**Net spin moment per atom and density of states near the Fermi level of crystals that contain cobalt**

Listed below are the net spin moment per atom and density of states near the Fermi level of 8 crystals that contain cobalt. All values were calculated with OFR2 using VASP 6.6.1. The crystal structures were relaxed with r2SCAN before these calculations.

```
crystal   structure  net moment per atom (μB)  DOS within 0.2 eV of the Fermi level (states/eV per atom)
TaAlCo2     Heusler                      0.50                                                       0.23
AlCo5Si4     P4/mmm                      0.38                                                       0.38
CoCu7         P-6m2                      0.17                                                       0.50
Co2B         I4/mcm                      0.76                                                       0.82
Co7W          Fm-3m                      1.04                                                       0.87
Co5Ni4       I4/mmm                      1.22                                                       1.01
FeCo4Ni4     I4/mmm                      1.32                                                       1.01
Fe7Co         Fm-3m                      2.51                                                       1.12
```

The net spin moment per atom mostly increases along with the density of states near the Fermi level. This does not hold for CoCu7 and TaAlCo2. The density of states near the Fermi level of CoCu7 is higher, 0.50 states/eV per atom against 0.23 states/eV per atom, while its net spin moment per atom is smaller, 0.17 μB against 0.50 μB.